### Density and formation energy calculated for crystals of space group R3m that contain selenium

For 10 crystals of space group R3m that contain selenium, the density and formation energy were calculated with PBE+D3(BJ), using VASP. The results are given in the table below. The mean atomic mass is taken from the formula of each crystal and was not calculated.

<table>
<tr><th>crystal</th><th>mean atomic mass (u)</th><th>density (g/cm³)</th><th>formation energy (eV/atom)</th></tr>
<tr><td>Hg5Te3Se2</td><td>154.4</td><td>7.804</td><td>−0.10</td></tr>
<tr><td>InSb3Te4Se2</td><td>114.8</td><td>6.529</td><td>−0.21</td></tr>
<tr><td>SnSb2Te2Se2</td><td>110.8</td><td>6.375</td><td>−0.25</td></tr>
<tr><td>Bi3SbSe6</td><td>122.3</td><td>7.330</td><td>−0.37</td></tr>
<tr><td>AlSbTeSe2</td><td>86.9</td><td>5.694</td><td>−0.37</td></tr>
<tr><td>ScGeSbSe4</td><td>79.3</td><td>5.585</td><td>−0.47</td></tr>
<tr><td>TiTeSe</td><td>84.8</td><td>5.929</td><td>−0.79</td></tr>
<tr><td>Sc2HgTe2Se2</td><td>100.5</td><td>5.547</td><td>−0.81</td></tr>
<tr><td>Nb2SeS3</td><td>60.2</td><td>5.237</td><td>−1.09</td></tr>
<tr><td>TiSeS</td><td>53.0</td><td>4.457</td><td>−1.13</td></tr>
</table>

At the upper end of the density values is Hg5Te3Se2, with 7.804 g/cm³. At the lower end is TiSeS, with 4.457 g/cm³. The mean atomic mass and the density mostly move in the same direction. A crystal with a higher mean atomic mass usually also has a higher density. Comparing Sc2HgTe2Se2 with TiTeSe shows an exception. The mean atomic mass of Sc2HgTe2Se2 is higher (100.5 u against 84.8 u), while its density is lower (5.547 g/cm³ against 5.929 g/cm³). Density equals mean atomic mass divided by volume per atom. For Sc2HgTe2Se2, the mean atomic mass is higher than for TiTeSe, but the volume per atom is 30.09 Å³ against 23.75 Å³. The larger volume explains why Sc2HgTe2Se2 is still the less dense of the two.